Band gaps across crystals that contain nitrogen

The rows hold 8 crystals that contain nitrogen. Their band gaps are calculated values, obtained with PBEsol in Quantum ESPRESSO. All crystal structures had been relaxed with PBE before these calculations. Mean atomic mass comes from the formula alone, not from the calculations.

| crystal | structure | band gap (eV) | mean atomic mass (u) |
|---|---|---|---|
| YAl4GaN6 | Cm | 2.7 | 29.2 |
| GaAlN2 | P-4m2 | 2.6 | 31.2 |
| AlNO4 | I-4 | 5.6 | 17.5 |
| Sc2GaInN4 | P3m1 | 1.3 | 41.3 |
| Si5PbN8 | I-4 | 1.9 | 32.8 |
| ZnSnN2 | R3m | 0.0 | 53.0 |
| AlGa4N5 | I-4m2 | 1.9 | 37.6 |
| AlGaBN3 | P3m1 | 3.2 | 24.9 |

Sort the rows by mean atomic mass, and the band gap mostly falls. Averaged over the 5 crystals that contain aluminium, the band gap is 3.2 eV. Over all other crystals it is 1.1 eV.

With PBEsol, expect band gaps that are usually too small compared with measurement. Not every crystal here is known to be makeable. Calculations of this kind cannot tell, and some exist only on paper.